Calculated values of change in volume per atom, substitution energy and distance to the site's neighbours for yttrium-doped crystals

Using UPET, we computed the change in volume per atom, substitution energy and distance to the site's neighbours of 9 yttrium-doped crystals at the PET-MAD-S 1.6 level. The results are listed in the table.

| crystal | crystal structure | defect | change in volume (%) | substitution energy (eV) | mean distance to neighbours (Å) |
|---|---|---|---|---|---|
| Ba3P4 | Fdd2 | Y-doped, cell of 28 atoms | -2.32 | 0.3 | 3.122 |
| TiN | rock salt | Y-doped, cell of 32 atoms | 3.15 | 1.2 | 2.250 |
| CdO | rock salt | Y-doped, cell of 32 atoms | 0.88 | -6.3 | 2.300 |
| Sc3GaInN5 | Cm | Y-doped, cell of 30 atoms | 2.22 | 0.8 | 2.321 |
| CaCu5 | P6/mmm | Y-doped, cell of 36 atoms | -0.29 | -0.4 | 3.104 |
| Sc7InN8 | C2/m | Y-doped, cell of 48 atoms | 1.31 | 0.8 | 2.329 |
| KLaSiS4 | P2_1/m | Y-doped, cell of 28 atoms | -0.99 | 0.4 | 2.805 |
| Mg2Zn3CdO6 | Cm | Y-doped, cell of 36 atoms | 2.42 | -1.3 | 2.139 |
| SrCu4As2 | R-3m | Y-doped, cell of 28 atoms | -2.38 | -0.2 | 3.235 |

The largest distance to the site's neighbours in the table belongs to Y-doped SrCu4As2 (3.235 Å) and the smallest distance to the site's neighbours to Y-doped Mg2Zn3CdO6 (2.139 Å). In general, the change in volume per atom decreases as the distance to the site's neighbours increases, so that a larger distance to the site's neighbours mostly goes with a smaller change in volume per atom. For Y-doped TiN and Y-doped Mg2Zn3CdO6 the trend is reversed: Y-doped TiN has the larger distance to the site's neighbours of the two (2.250 Å against 2.139 Å), while its change in volume per atom is larger (3.15 % against 2.42 %). The defects were treated as neutral, and their energies are referenced to atoms exchanged with the pure elements.